### Distance to the site's neighbours and change in volume per atom in point defects in crystals that contain silicon

I calculated the distance to the site's neighbours and change in volume per atom of 8 point defects in crystals that contain silicon with LDA in SIESTA 5.4.2, and the table below lists the results.

| crystal | crystal structure | defect | mean distance to neighbours (Å) | change in volume (%) |
|---|---|---|---|---|
| NiSi2 | fluorite | Mn-doped, cell of 24 atoms | 2.275 | -1.0 |
| Mg2Si | antifluorite | P-doped, cell of 24 atoms | 2.760 | -0.8 |
| SiC | P6_3mc | 25% Ni | 1.892 | -0.4 |
| Si3Sn | P-4m2 | 25% Bi | 2.668 | 1.2 |
| Si6SnC | P-42m | 8.33% In | 2.517 | 3.4 |
| CoSi | P2_13 | 12.5% Al | 2.541 | 4.3 |
| NiSi | P2_13 | 25% Al | 2.498 | 10.9 |
| SiO2 | I-4m2 | 20% Ag | 1.986 | 14.6 |

As far as I can tell, the distance to the site's neighbours and the change in volume per atom vary independently in this table. Si6SnC with 8.33% In and NiSi with 25% Al have nearly the same distance to the site's neighbours (2.517 Å and 2.498 Å), but clearly different values of change in volume per atom: 3.4 % and 10.9 %. In this set the distance to the site's neighbours is smallest for SiC with 25% Ni (1.892 Å) and largest for P-doped Mg2Si (2.760 Å).